# Calculated mean nearest-neighbour distance, maximum zone-centre phonon frequency without LO shift and density of crystals that contain zinc

For 13 crystals that contain zinc, the mean nearest-neighbour distance, maximum zone-centre phonon frequency without LO shift and density were calculated with optB86b-vdW using VASP. The results are given below.

\begin{tabular}{lrrr}
\hline
crystal & mean nearest-neighbour distance (Å) & max. phonon at Γ, no LO shift (cm⁻¹) & density (g/cm³) \\
\hline
ZnNi (CsCl type) & 2.48 & 240.5 & 8.729 \\
ZnFe (CsCl type) & 2.51 & 265.5 & 8.268 \\
ZnHgSe2 (R3m) & 2.52 & 203.2 & 6.683 \\
ZnCu (CsCl type) & 2.55 & 199.4 & 8.404 \\
MnZn (CsCl type) & 2.56 & 244.8 & 7.695 \\
Li2ZnIr (F-43m) & 2.59 & 427.0 & 8.457 \\
LiZn (CsCl type) & 2.66 & 339.2 & 4.152 \\
ZnTe (P6\_422) & 2.69 & 194.3 & 6.160 \\
ZnAg (CsCl type) & 2.73 & 152.1 & 9.201 \\
ZnAu (CsCl type) & 2.74 & 136.8 & 13.808 \\
HfZn (CsCl type) & 2.84 & 164.9 & 11.540 \\
ZrZn (CsCl type) & 2.87 & 176.9 & 7.145 \\
YZn (CsCl type) & 3.07 & 145.3 & 5.759 \\
\hline
\end{tabular}

The maximum zone-centre phonon frequency without LO shift ranges from 136.8 cm⁻¹ for ZnAu to 427.0 cm⁻¹ for Li2ZnIr. In most cases, a larger mean nearest-neighbour distance goes with a lower maximum zone-centre phonon frequency without LO shift. The tendency does not hold for Li2ZnIr and ZnNi. The mean nearest-neighbour distance of Li2ZnIr is larger, 2.59 Å against 2.48 Å, but its maximum zone-centre phonon frequency without LO shift, 427.0 cm⁻¹, is higher than that of ZnNi, 240.5 cm⁻¹. Down one group of the periodic table, the series ZnCu 199.4 cm⁻¹, ZnAg 152.1 cm⁻¹, ZnAu 136.8 cm⁻¹ shows a maximum zone-centre phonon frequency without LO shift that falls step by step.